The table gives the net spin moment per atom and work function of 13 films that contain vanadium, all of which I computed at the PBEsol level using SIESTA. All structures were relaxed with PBE prior to the calculations reported here.

| crystal | crystal structure | film | net moment per atom (μB) | work function (eV) |
|---|---|---|---|---|
| TiV3O8(001) | Immm | 9.8 Å | 0.250 | 5.405 |
| VPt3(111) | Cu3Au type | 11.3 Å | 0.243 | 5.328 |
| V4GaS8(001) | F-43m | 9.8 Å | 0.384 | 5.083 |
| VO2(100) | C2/m | 5.7 Å | 0.333 | 5.081 |
| VAu4(110) | I4/m | 9.2 Å | 0.512 | 4.909 |
| VCrBC(110) | – | 8 Å, Cr at the surface | 0.005 | 4.853 |
| TiVO4(100) | I-4m2 | 7.5 Å | 0.144 | 4.672 |
| VFeCoSi(110) | F-43m | 4.0 Å | 0.051 | 4.469 |
| VNi2(010) | Immm | 5.3 Å | 0.330 | 4.145 |
| VSi2(0001) | P6_422 | 10.6 Å | 0.187 | 4.059 |
| NbVO4(100) | I-4m2 | 5.8 Å | 0.264 | 3.929 |
| Zr2VN3(10-10) | – | 8 Å, V at the surface | 0.160 | 3.152 |
| Ta3V2W5(100) | – | 8 Å, V at the surface | 0.367 | 3.147 |

I find no clear relation between the net spin moment per atom and the work function in this set. I find the largest net spin moment per atom for VAu4(110) and the smallest for VCrBC(110), at 0.512 μB and 0.005 μB respectively.